The table below lists the Debye temperature and shear modulus of 13 crystals of space group R-3m, calculated with PET-OMAD-S in UPET.

| crystal | elastic Debye temperature (K) | shear modulus (GPa) |
|---|---|---|
| LiAlO2 | 876.74 | 96.8 |
| SiGe5N8 | 842.91 | 184.7 |
| Mg3ZnSi2O8 | 763.69 | 95.8 |
| ScTaC2 | 630.11 | 169.2 |
| TaWB2 | 471.47 | 144.6 |
| Mg4AlSb | 342.09 | 25.0 |
| Ta2Nb3As5 | 283.57 | 46.1 |
| Zr2AlRh4Bi | 237.35 | 33.5 |
| PbSnS2 | 226.13 | 25.8 |
| GaSb | 222.74 | 23.4 |
| RbInSe2 | 200.10 | 17.7 |
| CdPbSe2 | 198.35 | 24.0 |
| Rb4HgP2 | 132.88 | 6.7 |

At the two ends of the shear modulus range stand SiGe5N8, at the top with 184.7 GPa, and Rb4HgP2, at the bottom with 6.7 GPa. Crystals with a higher shear modulus tend to have a higher Debye temperature as well, though not without exceptions.

ScTaC2 goes against the trend when set beside LiAlO2. Its shear modulus is higher, 169.2 GPa against 96.8 GPa, while its Debye temperature is lower, 630.11 K against 876.74 K. The tendency fails for TaWB2 and Mg3ZnSi2O8 as well. Although TaWB2 is the one with the higher shear modulus, at 144.6 GPa versus 95.8 GPa, its Debye temperature of 471.47 K is lower than the 763.69 K of Mg3ZnSi2O8. Averaged over the 3 crystals that contain tantalum, the shear modulus is 120.0 GPa. For the remaining crystals the mean is 53.3 GPa.